**Sheets that contain cadmium: effective electron mass and ionisation energy**

For 6 sheets that contain cadmium, the effective electron mass and ionisation energy were calculated with PBEsol. The calculations were run in GPAW 26.7.0, and the results are collected in the table below.

\begin{tabular}{lrr}
\hline
crystal & electron mass (mₑ) & ionisation energy (eV) \\
\hline
CdBiS2Cl & 0.203 & 5.923 \\
CdBr2 & 0.352 & 7.167 \\
CdBiSe2Cl & 0.165 & 5.691 \\
MnCdCl4 & 0.940 & 6.214 \\
CdCl2 & 0.448 & 7.895 \\
CdF2 & 0.550 & 8.690 \\
\hline
\end{tabular}

Where the effective electron mass is larger, the ionisation energy is mostly higher too. MnCdCl4 and CdCl2 run against this tendency. MnCdCl4 has the larger effective electron mass (0.940 mₑ against 0.448 mₑ), yet its ionisation energy is lower (6.214 eV against 7.895 eV). The effective electron mass ranges from 0.165 mₑ for CdBiSe2Cl to 0.940 mₑ for MnCdCl4.